Calculated values of maximum atomic spin moment and band gap on the k-point mesh for a set of crystals of four elements

This table collects 6 crystals of four elements. Their maximum atomic spin moment and band gap on the k-point mesh were calculated with VASP 6.6.1 at the r2SCAN level. The geometries going into these calculations come from a prior relaxation with PBE+U. Gaps under 0.1 eV are given as zero. Mean atomic masses are taken from the formulas and are not part of the calculated output.

```
crystal      structure  max. spin moment of an atom (μB)  mean atomic mass (u)  gap on the k-point mesh (eV)
Li2Ti3MnO8        R-3m                               4.4                    24                           0.7
SrMnSiO4    P2_12_12_1                               4.5                    34                           3.0
CaNbCoO5          C2/c                               3.0                    34                           0.6
CsVCuO4           P31c                               0.6                    44                           0.0
BaLa2Ni2O7      I4/mmm                               1.1                    54                           0.0
KTl2NiF6          C2/m                               1.0                    62                           0.0
```

There is a general trend in the table for the band gap on the k-point mesh to be larger where the maximum atomic spin moment is larger.